# The elastic constant C33, elastic constant C12, band gap and transverse speed of sound of crystals of space group P3m1 that contain arsenic

The table below lists the elastic constant C33, elastic constant C12, band gap and transverse speed of sound of 8 crystals of space group P3m1 that contain arsenic. All values were calculated with PBEsol in the unnamed code.

| crystal | C33 (GPa) | C12 (GPa) | band gap (eV) | transverse speed of sound (km/s) |
|---|---|---|---|---|
| Ga6As5P | 160 | 46.4 | 0.6 | 2.94 |
| Al3SbAsP | 135 | 42.3 | 0.4 | 3.20 |
| Al3Sb2As | 121 | 39.6 | 0.3 | 2.73 |
| AlGaInAs3 | 130 | 40.2 | 0.2 | 2.67 |
| Ga5InAs6 | 141 | 43.7 | 0.0 | 2.64 |
| Al2Ga4Sb3As3 | 119 | 39.3 | 0.0 | 2.61 |
| Ga3SbAsP | 137 | 39.9 | 0.0 | 2.76 |
| In3SbAsP | 99 | 36.6 | 0.0 | 2.13 |

The transverse speed of sound hardly separates Al3Sb2As (2.73 km/s) from Ga3SbAsP (2.76 km/s). The band gap does, with 0.3 eV against 0.0 eV. On the whole, the crystals with the higher transverse speed of sound are also those with the larger band gap. Compare Ga3SbAsP with AlGaInAs3. The transverse speed of sound is 2.76 km/s for Ga3SbAsP and 2.67 km/s for AlGaInAs3. The band gap, however, is 0.0 eV for Ga3SbAsP and 0.2 eV for AlGaInAs3, so it is smaller for Ga3SbAsP. Averaged over the 3 crystals that contain indium, the band gap is 0.1 eV. For the remaining crystals the mean is 0.3 eV.